Calculated with r2SCAN in the unnamed plane-wave code, the gap between filled and empty levels and maximum atomic spin moment of 8 point defects in crystals that contain zirconium are collected in the table below. Before these calculations, all structures had been relaxed with PBE.

| crystal | crystal structure | defect | gap between filled and empty levels (eV) | max. spin moment of an atom (μB) |
|---|---|---|---|---|
| ZrHfSiGeO8 | I-4 | V-doped, cell of 48 atoms | 1.32 | 1.0 |
| ZrHfSi2O8 | I-4 | Si vacancy (site 2 of 2), cell of 59 atoms | 1.22 | 0.7 |
| ZrZnF6 | Fm-3m | F interstitial, cell of 33 atoms | 0.95 | 0.5 |
| ZrHf3O8 | Amm2 | Hf vacancy (site 2 of 2), cell of 23 atoms | 0.77 | 0.7 |
| ZrHfTi2O8 | I-4 | Ti vacancy (site 1 of 2), cell of 23 atoms | 0.71 | 0.7 |
| ZrTiN2O | Cc | N vacancy (site 1 of 2), cell of 29 atoms | 0.06 | 0.3 |
| ZrTi3O8 | C222 | O vacancy (site 3 of 3), cell of 35 atoms | 0.00 | 0.2 |
| ZrO2 | P2_1/c | 25% Ta | 0.00 | 0.2 |

A mean gap between filled and empty levels of 1.00 eV holds for the 4 crystals that contain hafnium. The remaining ones average 0.25 eV. In most pairs, the crystal with the larger gap between filled and empty levels also has the larger maximum atomic spin moment. Compare the F interstitial in ZrZnF6 with the Ti vacancy in ZrHfTi2O8: the gap between filled and empty levels is 0.95 eV against 0.71 eV, while the maximum atomic spin moment is 0.5 μB against 0.7 μB, so the F interstitial in ZrZnF6 has the smaller maximum atomic spin moment despite the larger gap between filled and empty levels.